Crystals of space group R3 that contain oxygen: band gap, lattice parameter a and minimum optical phonon frequency

The numbers below are calculated, not measured: band gap, lattice parameter a and minimum optical phonon frequency for 8 crystals of space group R3 that contain oxygen, obtained with PBE in the unnamed plane-wave code. Keep in mind that the mean atomic mass comes from the formula, not from the calculations.

```
crystal,band gap (eV),a (Å),min. optical phonon at Γ (cm⁻¹),mean atomic mass (u)
Mg2TiSiO6,3.40,4.9623,227.6,22.06
LiTa2HO6,3.39,4.9002,-1435.2,46.58
Mg2ZrSiO6,4.66,5.1139,201.3,26.39
Zr2FeCuO6,0.21,5.4103,75.7,39.78
Mg2SiSnO6,3.42,5.0865,187.9,29.14
Mg2HfSiO6,4.80,5.1017,174.7,35.12
LuGa3O6,2.58,5.2184,124.9,48.01
LaGaB2O6,3.53,4.9807,107.1,32.62
```

There is a general tendency for the mean atomic mass to be lower when the minimum optical phonon frequency is higher, but it is a tendency, not a strict rule. Compare LuGa3O6 with Zr2FeCuO6. Although LuGa3O6 has the higher minimum optical phonon frequency, 124.9 cm⁻¹ against 75.7 cm⁻¹, its mean atomic mass of 48.01 u is higher than that of Zr2FeCuO6, 39.78 u.

A quick word on the table: negative phonon frequencies are really imaginary frequencies, written with a minus sign by convention. Any such mode means that the structure isn't stable in this form.